The table lists the maximum zone-centre phonon frequency without LO shift, bulk modulus, mean nearest-neighbour distance and shear modulus of 15 crystals of space group P-3m1, calculated with PET-MAD-S 1.6 in UPET.

```
crystal     max. phonon at Γ, no LO shift (cm⁻¹)  bulk modulus (GPa)  mean nearest-neighbour distance (Å)  shear modulus (GPa)
Cs2NaBr3                                   156.6                  15                               3.3487                    6
Rb4VGaF12                                  695.9                  21                               2.0506                   12
Na3ICl2                                    214.1                  24                               2.9002                   14
Sr3SeS2                                    263.1                  50                               3.0497                   33
CdAuSn2                                    141.3                  56                               2.8509                   14
CdPb2S3                                    260.9                  62                               2.8853                   26
AgAuSn2                                    170.2                  64                               2.8147                   21
In2CuAu                                    199.1                  77                               2.6710                   12
Ba3ZrSn2O9                                 776.7                 155                               2.2424                  103
V3WAs4                                     344.7                 161                               2.4944                  103
Ru3WN4                                     539.1                 209                               2.0873                   64
TiV2C3                                     696.4                 233                               2.0958                  167
HfTiN2                                     559.5                 242                               2.1880                  142
Nb3CN2                                     597.7                 243                               2.2047                   86
TaMoN2                                     526.6                 289                               2.2027                  184
```

The bulk modulus ranges from 15 GPa for Cs2NaBr3 to 289 GPa for TaMoN2. As a tendency, the bulk modulus is higher where the shear modulus is higher. The tendency does not hold for Sr3SeS2 against In2CuAu. With a shear modulus of 33 GPa against 12 GPa, Sr3SeS2 still has a bulk modulus of 50 GPa, which is lower than the 77 GPa of In2CuAu.